# Table of minimum direct gap, ionisation energy and electron affinity for films with (110) faces

For 7 films with (110) faces, the minimum direct gap, ionisation energy and electron affinity were calculated with rev-vdW-DF2, using VASP, and are listed below. All calculations start from structures relaxed earlier with r2SCAN.

```
crystal       crystal structure    film  minimum direct gap (eV)  ionisation energy (eV)  electron affinity (eV)
InSb(110)           zinc blende   4.6 Å                    1.298                    4.92                   3.951
MgGeP2(110)               I-42d   4.1 Å                    1.471                    5.79                   4.384
BP(110)             zinc blende   6.4 Å                    1.522                    5.95                   5.305
Zn3SO2(110)              Cmc2_1  15.3 Å                    1.594                    6.53                   4.936
AgGaS2(110)               I-42d   8.0 Å                    1.774                    6.15                   4.457
InAgSe2(110)              I-42d   4.3 Å                    1.933                    6.03                   4.236
ThCl4(110)             I4_1/amd  17.9 Å                    3.627                    8.29                   4.669
```

ThCl4(110) shows the largest minimum direct gap in the table, 3.627 eV. The smallest minimum direct gap, 1.298 eV, belongs to InSb(110). As a tendency, the crystals with the higher ionisation energies also have the larger minimum direct gaps. Compared with InAgSe2(110), Zn3SO2(110) has a higher ionisation energy (6.53 eV against 6.03 eV) but a minimum direct gap that is smaller (1.594 eV against 1.933 eV). This pair runs against the tendency.